# Calculated electron affinity and mean nearest-neighbour distance for films with (010) faces that contain oxygen

The table below lists electron affinity and mean nearest-neighbour distance for 12 films with (010) faces that contain oxygen. All values were calculated with PBE in Quantum ESPRESSO.

| crystal | crystal structure | film | electron affinity (eV) | mean nearest-neighbour distance (Å) |
|---|---|---|---|---|
| LaYO3(010) | P2_1/m | 5.7 Å | 1.4 | 2.202 |
| Na2PtO2(010) | Immm | 4.6 Å | 2.4 | 2.142 |
| Ba2TaBiO6(010) | C2/m | 6.1 Å | 2.3 | 2.115 |
| ZrHfO4(010) | Pmmn | 5.4 Å | 2.3 | 2.067 |
| MgHf2O5(010) | Cmcm | 10.3 Å | 3.6 | 1.991 |
| Ta2O5(010) | Pmmn | 19.7 Å | 4.5 | 1.933 |
| GeSnO4(010) | P2_1/c | 7.0 Å | 6.4 | 1.904 |
| TiGeO4(010) | Cmmm | 9.8 Å | 6.7 | 1.899 |
| TiVO4(010) | Cmmm | 6.6 Å | 5.2 | 1.847 |
| AlInO3(010) | Cc | 9.2 Å | 4.5 | 1.811 |
| Ge2N2O(010) | Cmc2_1 | 8.8 Å | 5.0 | 1.786 |
| Sc2TiSiO7(010) | Cm | 13.1 Å | 2.5 | 1.786 |

Crystals with a larger mean nearest-neighbour distance mostly have a smaller electron affinity. It is a tendency, not a strict rule. Against this, GeSnO4(010) has a larger mean nearest-neighbour distance than Sc2TiSiO7(010) (1.904 Å against 1.786 Å). Its electron affinity, 6.4 eV, is larger than that of Sc2TiSiO7(010), 2.5 eV.